## Calculated values of volume per atom, formation energy and density across crystals of three elements

The table below lists the volume per atom, formation energy and density of 12 crystals of three elements, calculated with r2SCAN-L in VASP.

| crystal | structure | volume per atom (Å³) | formation energy (eV/atom) | density (g/cm³) |
|---|---|---|---|---|
| MgTiN2 | P3m1 | 10.88 | -1.39 | 3.82 |
| CaCuO2 | P4/mmm | 11.73 | -1.97 | 4.80 |
| CaMnO2 | P4/mmm | 11.99 | -2.44 | 4.40 |
| Al4Ni3Cu | Cmmm | 12.06 | -0.56 | 5.98 |
| Al3RhRu2 | P4/mmm | 13.37 | -0.83 | 7.99 |
| Hf3VCo4 | Im-3m | 14.99 | -0.36 | 11.39 |
| TaAg2Pt2 | Cm | 16.55 | -0.22 | 15.79 |
| Ta2NbMo3 | P4/mmm | 16.81 | -0.17 | 12.22 |
| Al2BAs3 | P3m1 | 19.90 | -0.23 | 4.03 |
| GeSnP2 | I-42d | 22.87 | 0.17 | 4.60 |
| AlCuTe2 | I-42d | 27.48 | -0.41 | 5.22 |
| Hg3TeS2 | P3m1 | 29.79 | -0.11 | 7.37 |

Sorting the table by volume per atom shows the formation energy generally increasing as well, with some exceptions. The tendency does not hold for AlCuTe2 and TaAg2Pt2. The volume per atom is 27.48 Å³ for AlCuTe2 and 16.55 Å³ for TaAg2Pt2, while the formation energy is -0.41 eV/atom and -0.22 eV/atom respectively, so the formation energy of AlCuTe2 is lower. The volume per atom ranges from 10.88 Å³ for MgTiN2 to 29.79 Å³ for Hg3TeS2. For CaMnO2, the volume per atom is 11.99 Å³ and the formation energy -2.44 eV/atom. For Al4Ni3Cu, the figures are 12.06 Å³ and -0.56 eV/atom, so a similar volume per atom comes with a clearly different formation energy.